For 13 single layers we tabulate the band gap and in-plane Young's modulus. These are computed results, obtained with LDA using SIESTA 5.4.2.

```
crystal  band gap (eV)  in-plane Young's modulus (N/m)
C                 0.00                          337.69
IrO2              0.00                          144.18
TaS2              0.00                          110.65
TaTe2             0.00                           66.56
Ge                0.00                           52.92
GeSeS             0.00                           54.95
HgSnSe2           0.45                           24.84
Tl2Se             1.04                           11.22
InSe              1.74                           52.43
WS2               2.04                          151.78
InS               2.07                           57.88
AlN               3.30                          115.42
AlBN2             4.03                          156.35
```

In this table there is no clear relation between the band gap and the in-plane Young's modulus.